# Comparing surface energy and mean nearest-neighbour distance among films with (100) faces

For 10 films with (100) faces, the surface energy and mean nearest-neighbour distance were computed with rigid-ion Morse. The program used was LAMMPS. The table summarises the results.

| crystal | crystal structure | film | surface energy (J/m²) | mean nearest-neighbour distance (Å) |
|---|---|---|---|---|
| MgZn4O5(100) | C2/m | 4.3 Å | 2.88 | 1.91 |
| GeO2(100) | Pbcn | 8.6 Å | 2.82 | 1.80 |
| TiSiO4(100) | Cmmm | 15.6 Å | 1.96 | 1.80 |
| TiO2(100) | P4_2/mnm | 4.6 Å | 1.81 | 1.83 |
| Al2O3(100) | C2/m | 5.8 Å | 1.70 | 1.75 |
| SnO2(100) | I4/m | 16.0 Å | 1.27 | 2.02 |
| MgZnO2(100) | Pmn2_1 | 8.2 Å | 1.27 | 1.94 |
| ZrGeO4(100) | C2/m | 11.2 Å | 1.17 | 1.86 |
| MgGeO3(100) | C2/m | 11.6 Å | 1.16 | 1.85 |
| MgSiO3(100) | C2/m | 12.6 Å | 0.89 | 1.70 |

The mean nearest-neighbour distance does not follow the surface energy in any clear way here.